### A table of formation energy, density and volume per atom for crystals that contain scandium

This table summarizes formation energy, density and volume per atom of 10 crystals that contain scandium, as computed at the MACE-MPA-0 level with MACE 0.3.16. The formula alone determines the mean atomic mass listed in the table.

| crystal | structure | mean atomic mass (u) | formation energy (eV/atom) | density (g/cm³) | volume per atom (Å³) |
|---|---|---|---|---|---|
| SmScIr4 | F-43m | 160.7 | -0.7254 | 15.0 | 17.8 |
| BaSc2HfO6 | P4/mmm | 50.2 | -3.0116 | 6.3 | 13.3 |
| ScNbSi2 | Pmc2_1 | 48.5 | -0.6956 | 4.9 | 16.3 |
| YSc2In2N5 | C2/m | 47.8 | -1.0022 | 6.3 | 12.7 |
| Sc3In2N5 | Immm | 43.5 | -1.0477 | 6.0 | 12.0 |
| Y2Sc4AlInN8 | Fmmm | 38.2 | -1.4397 | 5.2 | 12.2 |
| ScAl2Ga4InN8 | I-4m2 | 37.8 | -0.7626 | 5.1 | 12.2 |
| ScTi3N4 | Cmmm | 30.6 | -1.8236 | 5.1 | 10.0 |
| ScInB2O6 | R32 | 27.7 | -2.6956 | 4.3 | 10.6 |
| Sc3AlB2N6 | Cm | 22.3 | -1.2406 | 3.1 | 12.0 |

We find the smallest volume per atom for ScTi3N4, 10.0 Å³, and the largest for SmScIr4, 17.8 Å³. The data show a tendency for volume per atom to be larger where mean atomic mass is higher. For Sc3In2N5 and ScAl2Ga4InN8, the trend is reversed: 43.5 u against 37.8 u in mean atomic mass, but 12.0 Å³ against 12.2 Å³ in volume per atom, so the volume per atom of Sc3In2N5 is smaller. Among the 6 crystals that contain nitrogen, the mean volume per atom is 11.8 Å³. For all others it is 14.5 Å³. With a mean atomic mass of 48.5 u, ScNbSi2 is close to YSc2In2N5 (47.8 u). Their volumes per atom, however, are 16.3 Å³ and 12.7 Å³.